Crystals with the fcc structure: lattice parameter a and density

The table lists the lattice parameter a and density of 18 crystals with the fcc structure, calculated with PBEsol in the unnamed code.

```
crystal  a (Å)  density (g/cm³)
Ni        3.46              9.4
Cu        3.56              9.3
Rh        3.78             12.7
Os        3.82             22.7
Ir        3.83             22.7
Zn        3.84              7.7
Pt        3.92             21.5
W         4.00             19.1
Ag        4.05             10.8
Au        4.08             19.2
Zr        4.47              6.8
Sc        4.55              3.2
Pb        4.93             11.5
Yb        5.07              8.8
Ca        5.46              1.6
Sr        5.92              2.8
Ba        6.16              3.9
Cs        7.62              2.0
```

With some exceptions, the crystals with a higher density are those with a smaller lattice parameter a. Pt and Ni do not follow this trend. Pt has the higher density (21.5 g/cm³ against 9.4 g/cm³), but its lattice parameter a is larger (3.92 Å against 3.46 Å). The largest lattice parameter a in the table is found for Cs, with 7.62 Å. The smallest lattice parameter a is that of Ni, with 3.46 Å.